Crystals of space group Pmmm and their calculated maximum atomic spin moment and density

The table below lists the maximum atomic spin moment and density of 9 crystals of space group Pmmm. All values were calculated with PBEsol in VASP.

| crystal | max. spin moment of an atom (μB) | density (g/cm³) |
|---|---|---|
| CoCuPdPt | 1.97 | 13.5 |
| Ti2TaRuO8 | 0.90 | 6.5 |
| Fe2NClF2 | 2.00 | 4.7 |
| Al8Co3Pt5 | 0.78 | 10.7 |
| CoPdPtW | 0.15 | 16.5 |
| Mn4AlGa3 | 2.39 | 7.4 |
| FeCoPd2 | 2.95 | 10.5 |
| HfNbVIrO8 | 1.25 | 8.0 |
| FePt2Mo | 2.63 | 15.9 |

The density does not follow the maximum atomic spin moment in any obvious way here. Although the maximum atomic spin moment of CoCuPdPt (1.97 μB) is close to that of Fe2NClF2 (2.00 μB), the two differ clearly in density, with 13.5 g/cm³ and 4.7 g/cm³. Averaged over the 4 crystals that contain platinum, the density is 14.2 g/cm³. For the others, the mean is 7.4 g/cm³. The density ranges from 4.7 g/cm³ for Fe2NClF2 to 16.5 g/cm³ for CoPdPtW.